### Table of degree of spin polarisation near the Fermi level and density of states near the Fermi level for crystals that contain germanium

The following table collects the calculated degree of spin polarisation near the Fermi level and density of states near the Fermi level of 11 crystals that contain germanium. The calculations were carried out in SIESTA at the PBE level. The mean atomic mass given in the table is not a result of the calculations but follows directly from the chemical formula.

```
crystal	degree of spin polarisation (%)	mean atomic mass (u)	DOS within 0.2 eV of the Fermi level (states/eV per atom)
MnCo2Ge (Heusler)	93	61	0.34
MnNi2Ge2 (Cmcm)	6	64	0.43
Mn2HgIr4Ge (R-3m)	85	144	0.58
Mn3CrGe4 (R3)	19	63	0.69
MnNiGe (P6_3/mmc)	23	62	0.71
Fe2SiGe (P2_1)	75	53	0.79
Fe3GeS4O (P-6m2)	62	43	0.90
FeGe (P2_13)	65	64	0.91
Co4GeBi (P-6m2)	40	86	1.33
Co4GePb (P-6m2)	61	86	1.70
MgCo4Ge (P-6m2)	63	55	1.71
```

For the crystals in the table, the mean atomic mass does not follow the degree of spin polarisation near the Fermi level in any evident way. With almost equal degree of spin polarisation near the Fermi level, at 62 % for Fe3GeS4O and 61 % for Co4GePb, the two crystals differ distinctly in mean atomic mass, at 43 u and 86 u respectively. The degree of spin polarisation near the Fermi level ranges from 6 % for MnNi2Ge2 to 93 % for MnCo2Ge.